Table of effective electron mass and minimum direct gap for crystals that contain caesium

The table lists the effective electron mass and minimum direct gap of 8 crystals that contain caesium, calculated with TPSS in Quantum ESPRESSO 7.5. The geometries used here had been relaxed with r2SCAN. Mean atomic masses come from the chemical formulas, not from the calculations.

| crystal | structure | electron mass (mₑ) | minimum direct gap (eV) | mean atomic mass (u) |
|---|---|---|---|---|
| CsKNaYCl6 | F-43m | 1.55 | 5.37 | 49.7 |
| CsCaBr3 | cubic perovskite | 0.34 | 5.06 | 82.5 |
| Cs3MgBr5 | I4/mcm | 0.36 | 4.33 | 91.4 |
| CsICl2 | R-3m | 1.08 | 2.65 | 82.7 |
| CsRbH2 | P4/mmm | 0.51 | 2.64 | 55.1 |
| Cs2TiCl6 | Fm-3m | 3.09 | 2.49 | 58.5 |
| CsCuCl2 | Cmcm | 0.36 | 2.22 | 66.8 |
| Cs2S3 | Cmc2_1 | 0.69 | 1.69 | 72.4 |

Across these crystals, the effective electron mass gives no clear guide to the minimum direct gap. CsKNaYCl6 has the largest minimum direct gap in the table (5.37 eV). The smallest belongs to Cs2S3 (1.69 eV).